Calculated maximum zone-centre phonon frequency without LO shift and mean nearest-neighbour distance of 10 crystals that contain magnesium (WC, SIESTA).

| crystal | structure | max. phonon at Γ, no LO shift (cm⁻¹) | mean nearest-neighbour distance (Å) |
|---|---|---|---|
| MgSiO3 | R32 | 817.74 | 1.85 |
| MgB2 | P6/mmm | 683.55 | 2.02 |
| MgHfN2 | I4_1/amd | 569.71 | 2.19 |
| MgS3 | P-42_1m | 430.13 | 2.22 |
| MgGa2P2 | R-3m | 318.96 | 2.49 |
| MgPbS2 | R3m | 323.19 | 2.57 |
| MgAlSi | P4/nmm | 358.06 | 2.64 |
| CaMg2BiP | P3m1 | 291.26 | 2.77 |
| Na2MgSn | P6_3/mmc | 257.48 | 3.11 |
| LuMg2 | P6_3/mmc | 232.93 | 3.23 |

- The largest mean nearest-neighbour distance belongs to LuMg2, at 3.23 Å. The smallest mean nearest-neighbour distance belongs to MgSiO3, at 1.85 Å.
- In most cases a crystal with a higher maximum zone-centre phonon frequency without LO shift has a smaller mean nearest-neighbour distance.
- Compared with MgGa2P2, MgAlSi has the higher maximum zone-centre phonon frequency without LO shift (358.06 cm⁻¹ against 318.96 cm⁻¹), yet its mean nearest-neighbour distance of 2.64 Å is larger than the 2.49 Å of MgGa2P2.